This table covers 10 crystals of space group R-3m that contain tellurium. The columns give lattice parameter a, band gap and formation energy, calculated with rVV10 in VASP.

| crystal | a (Å) | band gap (eV) | formation energy (eV/atom) |
|---|---|---|---|
| Sc2GeTe4 | 4.2153 | 0.7 | −0.82 |
| Ga2GeTe4 | 4.1582 | 0.0 | −0.13 |
| Sc2TeSe2 | 4.0179 | 1.0 | −1.45 |
| Bi2TeSe2 | 4.3378 | 0.4 | −0.30 |
| GeTe | 4.1325 | 0.0 | −0.10 |
| PbBi2Te2S2 | 4.3226 | 0.3 | −0.43 |
| Sc2PbTe4 | 4.3007 | 0.6 | −0.90 |
| Ga2TeSe2 | 3.8705 | 0.0 | −0.30 |
| GeSb2Te4 | 4.3706 | 0.3 | −0.12 |
| Sc2SnTe4 | 4.2826 | 0.4 | −0.87 |

Series with one element moving down a group: Sc2GeTe4 0.7 eV, Sc2SnTe4 0.4 eV, Sc2PbTe4 0.6 eV. The band gap does not change in one direction throughout. A larger band gap mostly goes with a lower formation energy.

Compare GeSb2Te4 and Ga2TeSe2. For GeSb2Te4, the band gap is 0.3 eV, for Ga2TeSe2 it is 0.0 eV. So the band gap of GeSb2Te4 is larger. But the formation energy of GeSb2Te4, −0.12 eV/atom, is higher than that of Ga2TeSe2, −0.30 eV/atom. For the 4 crystals that contain scandium, the band gap averages 0.7 eV. For the remaining crystals it averages 0.2 eV.